Calculations with LDA, carried out in FLEUR MaX-R8.1, provide the band gap and effective hole mass of the 7 crystals of space group R3m listed below. Structural relaxation was carried out in advance with PBE+D3(BJ), not with the method used for the values reported here.

```
crystal    band gap (eV)  hole mass (mₑ)
ZnSiN2              0.80            0.62
InSbSe3             0.31            0.35
MoS2                0.68            0.68
Zr2BrN2Cl           1.54            0.96
TaBiC2              0.71            0.65
MoTeSe              0.53            1.06
InSbS3              0.67            0.64
```

The band gap and the effective hole mass of these crystals do not appear to be related in any clear way. The band gap ranges from 0.31 eV for InSbSe3 to 1.54 eV for Zr2BrN2Cl.

Band gaps from LDA are, as a rule, smaller than those measured.